Calculated minimum direct gap, electron affinity and ionisation energy of films with (11-20) faces that contain oxygen

The following table gives the calculated minimum direct gap, electron affinity and ionisation energy of 6 films with (11-20) faces that contain oxygen. The calculations were carried out with LDA in CP2K. Prior to these calculations, the structures had been relaxed with r2SCAN.

| crystal | crystal structure | film | minimum direct gap (eV) | electron affinity (eV) | ionisation energy (eV) |
|---|---|---|---|---|---|
| La2ZnNiO6(11-20) | R-3 | 11.0 Å | 0.5 | 5.9 | 6.37 |
| AlInO3(11-20) | R3m | 8.1 Å | 1.5 | 5.3 | 6.77 |
| La2SO2(11-20) | P-3m1 | 8.0 Å | 2.5 | 2.0 | 4.33 |
| Al2O3(11-20) | R3m | 6.0 Å | 4.0 | 2.9 | 6.88 |
| GaAgO2(11-20) | R-3m | 6.0 Å | 0.8 | 5.0 | 5.81 |
| NaSbO3(11-20) | R-3 | 10.7 Å | 2.0 | 5.2 | 7.14 |

As a rule, though not without exceptions, the crystals with the larger minimum direct gaps are those with the smaller electron affinities. Comparison of AlInO3(11-20) with GaAgO2(11-20) shows a departure from this pattern. The minimum direct gap of AlInO3(11-20) is larger (1.5 eV compared with 0.8 eV), whereas its electron affinity is larger (5.3 eV compared with 5.0 eV). The values of the minimum direct gap extend from 0.5 eV, obtained for La2ZnNiO6(11-20), up to 4.0 eV, obtained for Al2O3(11-20).